Calculations with SevenNet-l3i5 in SevenNet provided the Debye temperature, elastic constant C11, Poisson's ratio and mean nearest-neighbour distance of the 14 crystals that contain aluminium collected in the following table.

```
crystal         structure  elastic Debye temperature (K)  C11 (GPa)  Poisson's ratio  mean nearest-neighbour distance (Å)
RbAlSiO4             P6_3                          470.3      101.1             0.24                                 1.86
ScAlO3                R-3                          738.5      336.4             0.30                                 1.94
VAl3N               Pm-3m                          398.3      119.2             0.36                                 2.17
AlGa3In2P6           P3m1                          350.0      111.8             0.26                                 2.41
Al2InAsP2            P3m1                          348.4      111.4             0.28                                 2.45
VAlFe2            Heusler                          420.7      271.9             0.38                                 2.47
AlGaCu       half-Heusler                          277.4      116.0             0.38                                 2.51
Al2GaSbAs2          I-4m2                          283.6       96.5             0.30                                 2.54
ScAlGaInSe6            R3                          215.6       89.7             0.37                                 2.61
ZnAlAu       half-Heusler                          126.8       94.5             0.45                                 2.64
V2ZnAl             P4/mmm                          364.3      232.0             0.39                                 2.66
Li2TiAl           Heusler                          391.6       40.9             0.25                                 2.69
AlCdBiTe              R3m                          141.2       51.7             0.37                                 2.77
AlAgTe2              R-3m                          130.9       79.9             0.42                                 2.90
```

Crystals with a larger mean nearest-neighbour distance generally have a lower Debye temperature, although the relation is not strict. One deviation concerns Li2TiAl and AlGaCu. The mean nearest-neighbour distance is larger for Li2TiAl, at 2.69 Å against 2.51 Å, but the Debye temperature of Li2TiAl, 391.6 K, is higher than that of AlGaCu, 277.4 K.